# Calculated minimum direct gaps for crystals of space group Cm that contain selenium

This table covers 16 crystals of space group Cm that contain selenium. The columns give minimum direct gaps, calculated with HSE06@PBE using GPAW. These calculations start from structures already relaxed with PBE. The formula of each crystal fixes its mean atomic mass. The calculations play no part in it.

| crystal | minimum direct gap (eV) | mean atomic mass (u) |
|---|---|---|
| Mg2Hg2TeSe3 | 1.0 | 101.79 |
| Hg2Pb2Te3Se | 1.2 | 159.67 |
| MgCd7Te5Se3 | 1.3 | 105.38 |
| ZnCd2Se2S | 1.6 | 80.03 |
| Sb2Te2Se | 0.3 | 115.54 |
| MgZn3Se4 | 2.3 | 67.04 |
| Zn4TeSeS2 | 1.8 | 66.53 |
| Mg2Cd3TeSe4 | 1.8 | 82.93 |
| Cd3Pb2TeSe4 | 1.7 | 119.51 |
| Mg2Cd2TeSe3 | 1.7 | 79.74 |
| Zn5Te3Se2 | 1.7 | 86.76 |
| Mg2Zn2TeSe3 | 2.2 | 67.99 |
| InSb3Te4Se2 | 0.9 | 114.84 |
| Hf2Pt2SeS7 | 1.6 | 87.54 |
| Zn3Cd5Se8 | 1.4 | 86.87 |
| Zn4SeS3 | 2.7 | 54.58 |

Where the minimum direct gap is larger, the mean atomic mass is usually lower. Cd3Pb2TeSe4 and Mg2Hg2TeSe3 go against the tendency. The minimum direct gap is larger for Cd3Pb2TeSe4, at 1.7 eV against 1.0 eV. Its mean atomic mass is still higher, at 119.51 u against 101.79 u. For the 7 crystals that contain zinc, the mean minimum direct gap is 2.0 eV. For the rest it is 1.3 eV. The minimum direct gap decreases steadily along Mg2Zn2TeSe3 2.2 eV, Mg2Cd2TeSe3 1.7 eV, Mg2Hg2TeSe3 1.0 eV. Only one element changes, going down its group. Zn4SeS3 has the largest minimum direct gap in the table, at 2.7 eV. Sb2Te2Se has the smallest, at 0.3 eV.